Below you'll find density of states near the Fermi level and work function for 11 sheets that contain tellurium. These are calculated values. I used Quantum ESPRESSO with rev-vdW-DF2.

\begin{tabular}{lrrr}
\hline
crystal & form & DOS within 0.2 eV of the Fermi level (states/eV per atom) & work function (eV) \\
\hline
ZrMoTe2Se2 & 2 layers & 0.53 & 4.999 \\
TiTe2 & 5 layers & 0.49 & 5.065 \\
HfTaTe4 & single layer & 0.55 & 4.663 \\
Ga2TeSe2 & 2 layers & 0.30 & 5.497 \\
NiSb2Te4 & 2 layers & 0.68 & 4.392 \\
HfNbTe2Se2 & single layer & 0.56 & 4.877 \\
NbWTe4 & single layer & 0.71 & 5.190 \\
VMoTe4 & 2 layers & 0.65 & 5.146 \\
HfTe2 & 3 layers & 0.27 & 4.927 \\
CoTe2 & 4 layers & 0.58 & 5.059 \\
Ni2SbTe2 & 3 layers & 0.53 & 4.889 \\
\hline
\end{tabular}

In this set, density of states near the Fermi level and work function look unrelated. For Ni2SbTe2 the work function is 4.889 eV, for HfTe2 it is 4.927 eV, so nearly the same. The density of states near the Fermi level is 0.53 states/eV per atom for Ni2SbTe2 but 0.27 states/eV per atom for HfTe2.